# Films with (010) faces: electron affinity, ionisation energy and minimum direct gap

The table below lists the electron affinity, ionisation energy and minimum direct gap of 13 films with (010) faces, all calculated with LDA in CP2K. The structures entering these calculations come from an earlier relaxation with r2SCAN.

```
crystal         crystal structure    film  electron affinity (eV)  ionisation energy (eV)  minimum direct gap (eV)
V2O5(010)                    Pmmn  11.6 Å                     5.8                    6.89                      1.6
Ti2N2O(010)                    Cc   7.7 Å                     5.0                    6.62                      1.7
CdBiS2Br(010)                C2/m   8.0 Å                     4.6                    6.27                      1.7
BiSeI(010)                   Pnma   4.2 Å                     4.3                    6.16                      1.9
Ga3AlN4(010)                   Cm   4.7 Å                     4.4                    5.79                      1.4
Cd3Te2Se(010)                Imm2  20.2 Å                     4.7                    5.43                      0.8
MgCd2C3N6(010)               C2/m  10.3 Å                     3.1                    5.34                      2.5
Al5SbAs3P(010)                 Cm   6.1 Å                     5.1                    5.30                      0.4
In3SbAsP(010)                  Cm   8.7 Å                     4.1                    5.02                      0.9
GaIn2Sb3(010)                Imm2  13.5 Å                     4.3                    4.58                      0.2
Al2AsN(010)                    Cm   7.1 Å                     4.0                    4.53                      0.5
LaCO(010)                    C2/m   5.9 Å                     1.8                    4.50                      2.8
NaCdSb(010)                  Pnma   9.4 Å                     3.7                    3.96                      0.2
```

The electron affinity ranges from 1.8 eV for LaCO(010) up to 5.8 eV for V2O5(010). On the whole, the ionisation energy rises along with the electron affinity: where the electron affinity is larger, the ionisation energy is usually higher too. Not every pair follows the trend. Compare Al5SbAs3P(010) and BiSeI(010): the electron affinity is 5.1 eV for Al5SbAs3P(010) and 4.3 eV for BiSeI(010), while the ionisation energy is 5.30 eV and 6.16 eV, so here the ionisation energy is lower for the crystal whose electron affinity is larger.